### Maximum shift of a host atom, outward shift of the neighbours, defect formation energy and density of states near the Fermi level of lead vacancies from calculation

The table lists 8 lead vacancies with their maximum shift of a host atom, outward shift of the neighbours, defect formation energy and density of states near the Fermi level, calculated with r2SCAN in VASP 6.6.1.

```json
[
  {"crystal": "Y5Pb3", "crystal structure": "P6_3/mcm", "defect": "Pb vacancy, cell of 31 atoms", "max. shift of a host atom (Å)": 0.11, "mean outward shift of neighbours (Å)": 0.0, "defect formation energy (eV)": 3.6, "DOS within 0.4 eV of the Fermi level (states/eV per atom)": 0.7},
  {"crystal": "Y2Pd2Pb", "crystal structure": "P4/mbm", "defect": "Pb vacancy, cell of 29 atoms", "max. shift of a host atom (Å)": 0.11, "mean outward shift of neighbours (Å)": 0.0, "defect formation energy (eV)": 2.3, "DOS within 0.4 eV of the Fermi level (states/eV per atom)": 0.5},
  {"crystal": "PdPb2", "crystal structure": "I4/mcm", "defect": "Pb vacancy, cell of 23 atoms", "max. shift of a host atom (Å)": 0.22, "mean outward shift of neighbours (Å)": 0.0, "defect formation energy (eV)": 0.9, "DOS within 0.4 eV of the Fermi level (states/eV per atom)": 0.5},
  {"crystal": "Mg4PbAs2P2", "crystal structure": "P4/mmm", "defect": "Pb vacancy, cell of 35 atoms", "max. shift of a host atom (Å)": 0.30, "mean outward shift of neighbours (Å)": 0.1, "defect formation energy (eV)": 2.5, "DOS within 0.4 eV of the Fermi level (states/eV per atom)": 0.5},
  {"crystal": "Li3Pb", "crystal structure": "Fm-3m", "defect": "Pb vacancy, cell of 31 atoms", "max. shift of a host atom (Å)": 0.21, "mean outward shift of neighbours (Å)": 0.1, "defect formation energy (eV)": 1.6, "DOS within 0.4 eV of the Fermi level (states/eV per atom)": 0.3},
  {"crystal": "NbPbO3", "crystal structure": "cubic perovskite", "defect": "Pb vacancy, cell of 39 atoms", "max. shift of a host atom (Å)": 0.06, "mean outward shift of neighbours (Å)": 0.1, "defect formation energy (eV)": -1.9, "DOS within 0.4 eV of the Fermi level (states/eV per atom)": 0.3},
  {"crystal": "TiTaPb2O6", "crystal structure": "P4/mmm", "defect": "Pb vacancy, cell of 29 atoms", "max. shift of a host atom (Å)": 0.24, "mean outward shift of neighbours (Å)": 0.0, "defect formation energy (eV)": -1.5, "DOS within 0.4 eV of the Fermi level (states/eV per atom)": 0.2},
  {"crystal": "Nb3Pb", "crystal structure": "Pm-3n", "defect": "Pb vacancy, cell of 31 atoms", "max. shift of a host atom (Å)": 0.08, "mean outward shift of neighbours (Å)": -0.1, "defect formation energy (eV)": 3.8, "DOS within 0.4 eV of the Fermi level (states/eV per atom)": 1.1}
]
```

The defect formation energy and the density of states near the Fermi level tend to rise together: a higher defect formation energy usually means a higher density of states near the Fermi level. The tendency does not hold for the Pb vacancy in Li3Pb and the Pb vacancy in PdPb2. Although the Pb vacancy in Li3Pb has the higher defect formation energy, 1.6 eV compared with 0.9 eV, its density of states near the Fermi level of 0.3 states/eV per atom is lower than the 0.5 states/eV per atom of the Pb vacancy in PdPb2. The highest density of states near the Fermi level belongs to the Pb vacancy in Nb3Pb, at 1.1 states/eV per atom. The lowest belongs to the Pb vacancy in TiTaPb2O6, at 0.2 states/eV per atom. All defects here carry no charge. Their energies assume that atoms are exchanged with the pure elements.